## Calculation of minimum direct gaps for crystals of space group R3m

The table lists the minimum direct gaps of 19 crystals of space group R3m, as calculated with HSE06+D3(BJ) in VASP. Relaxation of the crystal structures was carried out earlier with PBEsol. Unlike the other columns, the mean atomic mass follows directly from the formula.

\begin{tabular}{lrr}
\hline
crystal & minimum direct gap (eV) & mean atomic mass (u) \\
\hline
Al3In2As2P3 & 2.34 & 55 \\
Al2AsP & 3.01 & 40 \\
AlBSbAs & 1.95 & 59 \\
Zn4CdS5 & 2.83 & 53 \\
AlGa3As2P2 & 2.05 & 56 \\
Ga4SbAs2P & 0.44 & 73 \\
GaAl3As4 & 2.11 & 56 \\
In2CS & 0.41 & 68 \\
GaInSbP & 0.78 & 84 \\
GaInAs2 & 0.47 & 84 \\
Ga2AsP & 1.91 & 61 \\
GaAlSb2 & 1.06 & 85 \\
AlInAs2 & 1.36 & 73 \\
CdHgTeSe & 0.17 & 130 \\
InAlSb2 & 1.19 & 96 \\
Al3BAs4 & 1.09 & 49 \\
GaInSb2 & 0.26 & 107 \\
AlBAsN & 1.46 & 32 \\
In2AsP & 0.85 & 84 \\
\hline
\end{tabular}

Crystals with a higher mean atomic mass tend to have a smaller minimum direct gap. An exception is found in InAlSb2 and In2CS: the mean atomic mass of InAlSb2 is higher (96 u against 68 u), yet its minimum direct gap is larger (1.19 eV against 0.41 eV). The smallest minimum direct gap was calculated for CdHgTeSe and the largest for Al2AsP, with values of 0.17 eV and 3.01 eV respectively.